Crystals of space group P2/m and their formation energy, net spin moment per atom and volume per atom

The table holds calculated formation energy, net spin moment per atom and volume per atom. It covers 12 crystals of space group P2/m. The calculations used PBE in VASP. The mass column needs no calculation. The formula fixes it.

```
crystal     mean atomic mass (u)  formation energy (eV/atom)  net moment per atom (μB)  volume per atom (Å³)
Ni5Pt                      81.42                      -0.019                     0.592                 11.85
Ti3TaO8                    37.71                      -2.968                     0.072                 11.13
FeRuSb4                   107.33                      -0.128                     0.129                 21.16
ZnCo4Rh11                  89.57                       0.401                     0.000                 14.69
V3Mn2SbAs3                 67.69                      -0.321                     0.001                 16.26
Zr4Cd5Co2                  94.98                      -0.224                     0.000                 20.38
LiMn2AgO4                  36.09                      -1.398                     0.989                 11.17
Fe2CoPt                    91.43                      -0.042                     1.858                 12.81
Hf2TiMoO8                  52.40                      -2.931                     0.166                 11.95
NaLiFe2O4                  25.70                      -1.461                     0.749                  9.56
CoNi2Pt                    92.85                      -0.035                     0.866                 12.31
FeNiO2                     36.63                      -0.755                     0.000                  9.62
```

As a rule, the mean atomic mass is higher where the volume per atom is larger. The rule is not strict. Compare V3Mn2SbAs3 and CoNi2Pt. The volume per atom of V3Mn2SbAs3 is larger: 16.26 Å³ against 12.31 Å³. But its mean atomic mass is lower: 67.69 u against 92.85 u. Split the table. The 5 crystals that contain oxygen average 10.69 Å³ in volume per atom. The others average 15.64 Å³.

Not every crystal here has been made. Calculations of this kind cannot tell which ones can be.